Point defects in crystals that contain potassium: distance to the site's neighbours and change in volume per atom

Calculations with PET-OMat-S in UPET 0.3.1 give the distance to the site's neighbours and change in volume per atom of the 12 point defects in crystals that contain potassium shown in the table.

| crystal | crystal structure | defect | mean distance to neighbours (Å) | change in volume (%) |
|---|---|---|---|---|
| KYS2 | R-3m | 25% As | 2.9986 | 2.9 |
| K2NaCl3 | P-3m1 | Cd-doped, cell of 24 atoms | 3.0469 | 1.9 |
| KNi2Se2 | I4/mmm | Al-doped, cell of 25 atoms | 2.4391 | 1.7 |
| Cs3K2AgSb2 | R-3m | Cd-doped, cell of 32 atoms | 2.7213 | 1.4 |
| KSn2Cl5 | I4/mcm | 25% In | 2.6336 | 0.3 |
| CsKPtBr3Cl3 | R3m | Na-doped, cell of 36 atoms | 3.8212 | 0.2 |
| KIr4O8 | I4/m | 6.25% F | 2.2833 | 0.0 |
| KVCu2Se4 | Ama2 | 12.5% Co | 2.3600 | -0.1 |
| K2MnTe2 | Ibam | 12.5% Sb | 2.6765 | -0.1 |
| K2PH4N | Pm | Ba-doped, cell of 32 atoms | 3.2940 | -1.8 |
| KNa3I4 | Pm-3m | Se-doped, cell of 32 atoms | 2.9156 | -2.0 |
| KLuS2 | R-3m | 14.3% Sr | 3.0758 | -2.0 |

Within this set, the change in volume per atom does not follow the distance to the site's neighbours in any clear way. With distance to the site's neighbours values of 3.0469 Å and 3.0758 Å, Cd-doped K2NaCl3 and KLuS2 with 14.3% Sr are almost equal in this respect. Their changes in volume per atom, 1.9 % and -2.0 %, differ clearly.